Table of crystals that contain iron: net spin moment per atom and degree of spin polarisation near the Fermi level

Below, the net spin moment per atom and degree of spin polarisation near the Fermi level of 11 crystals that contain iron are shown. These values were obtained from PBE calculations in SIESTA. A separate method, PBEsol, was used earlier to relax the structures. No calculation gives the mean atomic mass. It is read from the formula.

```
crystal      structure  net moment per atom (μB)  mean atomic mass (u)  degree of spin polarisation (%)
Fe2PdPt           Pmmm                       1.6                   103                               50
Fe2Co3Pd3         Fmmm                       1.5                    76                               69
Fe3Rh            Fm-3m                       2.3                    68                               14
La2TiFeO6        Fm-3m                       0.4                    48                              100
LiTlFe2       P6_3/mmc                       1.2                    81                               56
Fe4C             Pm-3m                       1.6                    47                               73
Fe2Ni2Pd3Pt       Amm2                       1.2                    93                               60
FeCo4Ni3         P-4m2                       1.4                    58                               64
FeCoB2            Imma                       0.4                    34                               36
FeCo              Cmmm                       2.2                    57                               63
MgFeGe           P-62m                       0.7                    51                               45
```

The degree of spin polarisation near the Fermi level and the mean atomic mass are not related in any clear way here. At the top of the range in degree of spin polarisation near the Fermi level stands La2TiFeO6, with 100 %. At the bottom stands Fe3Rh, with 14 %.